Listed in the table are the maximum gap near the Fermi level and maximum atomic spin moment of 6 point defects in crystals that contain selenium, computed with B3LYP using the VASP code. The structures themselves come from an earlier relaxation with r2SCAN, not from the method used for the properties.

```
crystal     crystal structure                      defect  max. gap near the Fermi level (eV)  max. spin moment of an atom (μB)
MgSe              zinc blende  Ag-doped, cell of 54 atoms                                 2.7                              0.17
ZnAlInSe4                 I-4  Cl-doped, cell of 35 atoms                                 1.3                              0.25
Mg2SeS                  P-4m2  As-doped, cell of 32 atoms                                 2.6                              0.33
Ga2CuAgSe4                I-4  Pd-doped, cell of 32 atoms                                 1.3                              0.58
Tl3AsSe3                  R3m  Ti-doped, cell of 28 atoms                                 1.6                              0.77
Cu2ZnSnSe4                I-4  Co-doped, cell of 40 atoms                                 0.4                              2.25
```

As a rule, though not without exceptions, the crystals whose maximum gap near the Fermi level is larger have a smaller maximum atomic spin moment. Look at Ti-doped Tl3AsSe3 and Cl-doped ZnAlInSe4 to see that the rule is not strict: Ti-doped Tl3AsSe3 has a larger maximum gap near the Fermi level (1.6 eV against 1.3 eV), but a larger maximum atomic spin moment (0.77 μB against 0.25 μB). The maximum atomic spin moment is largest for Co-doped Cu2ZnSnSe4 (2.25 μB) and smallest for Ag-doped MgSe (0.17 μB).